## Table of volume per atom and density for crystals that contain oxygen

For 11 crystals that contain oxygen, volume per atom and density as calculated with BEEF-vdW using VASP 6.6.1. Mean atomic mass follows from the formula, not from the calculations.

| crystal | volume per atom (Å³) | density (g/cm³) | mean atomic mass (u) |
|---|---|---|---|
| HfO2 (rutile) | 12.74 | 9.1 | 70.16 |
| Ca3PbO (Pm-3m) | 23.66 | 4.8 | 68.69 |
| SnO (P4/nmm) | 19.74 | 5.7 | 67.35 |
| CdO (rock salt) | 13.91 | 7.7 | 64.20 |
| BaO2 (I4/mmm) | 17.70 | 5.3 | 56.44 |
| SnO2 (rutile) | 12.69 | 6.6 | 50.24 |
| Cu2O (Pn-3m) | 13.76 | 5.8 | 47.70 |
| NiO (rock salt) | 9.58 | 6.5 | 37.35 |
| TiO2 (P4_2/mnm) | 10.76 | 4.1 | 26.62 |
| Al2O3 (R-3c) | 8.76 | 3.9 | 20.39 |
| MgO2 (Pa-3) | 9.83 | 3.2 | 18.77 |

Crystals with a larger volume per atom mostly have a higher mean atomic mass. Against the trend, BaO2 has a larger volume per atom than HfO2, 17.70 Å³ against 12.74 Å³, while its mean atomic mass of 56.44 u is lower than the 70.16 u of HfO2. Ca3PbO has the largest volume per atom (23.66 Å³), and Al2O3 has the smallest volume per atom (8.76 Å³).